The 7 crystals of space group Pnnm in the table come with their density of states near the Fermi level, lattice parameter c and formation energy. These are LDA results from VASP.

\begin{tabular}{lrrr}
\hline
crystal & DOS within 0.2 eV of the Fermi level (states/eV per atom) & c (Å) & formation energy (eV/atom) \\
\hline
CrSb2 & 0.6 & 3.1187 & 0.1634 \\
Co2C & 0.8 & 2.8279 & -0.0367 \\
CuAuSn2 & 0.3 & 4.2708 & -0.1403 \\
CoSb2 & 0.3 & 3.3424 & -0.2540 \\
FeHSe2 & 0.6 & 3.5791 & -0.2639 \\
FeHS2 & 0.6 & 3.3875 & -0.5589 \\
WMoN2 & 0.4 & 2.8161 & -0.7484 \\
\hline
\end{tabular}

CrSb2 has the highest formation energy here (0.1634 eV/atom). WMoN2 has the lowest (-0.7484 eV/atom). Knowing the density of states near the Fermi level tells little about the formation energy here.